**Calculated formation energy and electron mean free path at 300 K of crystals of two elements**

Calculations with r2SCAN in the unnamed plane-wave code gave the formation energy and electron mean free path at 300 K of the 16 crystals of two elements in this table.

```
crystal               formation energy (eV/atom)  electron mean free path at 300 K (nm)
TiRu (CsCl type)                           -0.85                                   37.0
LiAg7 (Fm-3m)                              -0.06                                   32.0
Cu3Au (Cu3Au type)                         -0.04                                   31.4
NbN (P-62m)                                -1.34                                   27.0
CuAu3 (Cu3Au type)                         -0.03                                   23.4
Al2Au (antifluorite)                       -0.49                                   18.6
HfH2 (I4/mmm)                              -0.53                                   15.6
ZrSi2 (Cmcm)                               -0.66                                   15.1
NbW (Cmmm)                                 -0.04                                   14.1
IrW (P4/mmm)                               -0.29                                   12.9
CuPt2 (CdI2 type)                          -0.12                                   10.9
TiMo3 (Fm-3m)                              -0.11                                    8.4
NiW (P4/mmm)                                0.12                                    6.1
SrPt2 (cubic Laves)                        -0.95                                    5.8
MoN (WC type)                              -0.41                                    2.6
Ti3Mo5 (Im-3m)                             -0.07                                    2.5
```

At 0.12 eV/atom, the formation energy of NiW is the highest. At -1.34 eV/atom, that of NbN is the lowest. Across this table, formation energy and electron mean free path at 300 K vary without a clear connection. The 3 crystals that contain copper have a mean formation energy of -0.06 eV/atom, the others one of -0.44 eV/atom.